Crystals that contain vanadium: densities

The table below lists the densities of 9 crystals that contain vanadium, calculated with PBE in VASP. Unlike the other columns, the mean atomic mass came directly from the composition.

| crystal | density (g/cm³) | mean atomic mass (u) |
|---|---|---|
| YScV2O6 (P-3m1) | 4.591 | 33 |
| YNb5VSn6 (Cmm2) | 7.976 | 101 |
| TaNbVN3 (P-6m2) | 9.914 | 61 |
| TaVN2 (P-6) | 10.334 | 65 |
| TaV2CN2 (P3m1) | 9.226 | 54 |
| Ta4V3C7 (R-3m) | 11.032 | 69 |
| Ca2ScVO6 (P2_1/c) | 3.811 | 27 |
| Li2VSbO6 (P4/m) | 4.424 | 28 |
| NbVO5 (P2/m) | 3.295 | 32 |

The density was highest for Ta4V3C7 (11.032 g/cm³) and lowest for NbVO5 (3.295 g/cm³). Crystals with a higher density generally had a higher mean atomic mass as well. Against the tendency, TaNbVN3 shows a higher density than YNb5VSn6 (9.914 g/cm³ vs. 7.976 g/cm³), while its mean atomic mass is lower (61 u vs. 101 u). YNb5VSn6 came out less dense than TaNbVN3 despite heavier atoms. With density defined as mean atomic mass over volume per atom, this followed from its larger volume per atom, 21.1 Å³ compared with 10.2 Å³. A mean density of 4.030 g/cm³ was found for the 4 crystals that contain oxygen, compared with 9.696 g/cm³ for the remainder.